We calculated the volume per atom, bulk modulus and band gap of 9 crystals of space group P-43m that contain arsenic with PBEsol in Quantum ESPRESSO. The results are collected in the table.

| crystal | volume per atom (Å³) | bulk modulus (GPa) | band gap (eV) |
|---|---|---|---|
| In4As3P | 27.495 | 58.1 | 0.0 |
| Ga4SbAs3 | 24.109 | 64.1 | 0.0 |
| AlIn3As4 | 26.725 | 60.0 | 0.2 |
| Al4SbAs3 | 24.373 | 66.8 | 0.6 |
| B4Sb3As | 16.741 | 112.2 | 0.7 |
| Al4Sb3As | 27.485 | 57.7 | 0.7 |
| B4SbAs3 | 14.667 | 129.2 | 0.9 |
| GaAl3As4 | 22.854 | 71.8 | 1.0 |
| Al3InAs4 | 24.085 | 68.0 | 1.3 |

Among these crystals, the bulk modulus is highest for B4SbAs3, at 129.2 GPa, and lowest for Al4Sb3As, at 57.7 GPa. As a tendency, the bulk modulus is lower for the crystals with a larger volume per atom. In4As3P and Al4Sb3As run against this tendency. The volume per atom is 27.495 Å³ for In4As3P and 27.485 Å³ for Al4Sb3As, but the bulk modulus of In4As3P, 58.1 GPa, is higher than that of Al4Sb3As, 57.7 GPa. The 5 crystals that contain aluminium have a mean bulk modulus of 64.9 GPa. For the others, the mean is 90.9 GPa. Along B4SbAs3 129.2 GPa, Al4SbAs3 66.8 GPa, Ga4SbAs3 64.1 GPa, where a single element moves down its group, the bulk modulus drops at each step.